## Computed values for mercury-doped crystals that contain selenium: distance to the site's neighbours, change in volume per atom and maximum gap near the Fermi level

The following table gives calculated values for 7 mercury-doped crystals that contain selenium: the distance to the site's neighbours, change in volume per atom and maximum gap near the Fermi level, obtained with PBE+D3(BJ) in GPAW 26.7.0.

```
crystal     crystal structure                                                                defect  mean distance to neighbours (Å)  change in volume (%)  max. gap near the Fermi level (eV)
Ga4Se3S                  P3m1                                            Hg-doped, cell of 48 atoms                           2.5823                 0.101                                0.53
Ga4SeS3                    Cm                                            Hg-doped, cell of 32 atoms                           2.6147                 0.216                                0.92
GaSe                    P-6m2    Hg-doped, +1% biaxial strain in the (0001) plane, cell of 32 atoms                           2.6288                -1.139                                0.39
Ga2SeS                  P-6m2                                            Hg-doped, cell of 32 atoms                           2.6292                 0.181                                0.72
Ga3InSe4               P2_1/m                                            Hg-doped, cell of 32 atoms                           2.6392                -0.791                                0.36
GaInSeS                   R3m                                            Hg-doped, cell of 28 atoms                           2.6637                -1.166                                0.45
Ga2In2SeS3               P3m1  Hg-doped, +1.5% biaxial strain in the (0001) plane, cell of 32 atoms                           2.7080                -0.935                                0.40
```

The change in volume per atom mostly follows the maximum gap near the Fermi level: crystals with a larger maximum gap near the Fermi level generally show a larger change in volume per atom. Compare Hg-doped GaInSeS with Hg-doped Ga3InSe4: the maximum gap near the Fermi level is larger for Hg-doped GaInSeS (0.45 eV) than for Hg-doped Ga3InSe4 (0.36 eV), while the change in volume per atom of Hg-doped GaInSeS (-1.166 %) is smaller than that of Hg-doped Ga3InSe4 (-0.791 %). This is an exception to the tendency. If we take only the 3 crystals that contain indium, the mean maximum gap near the Fermi level is 0.40 eV. The crystals outside this group give a mean of 0.64 eV.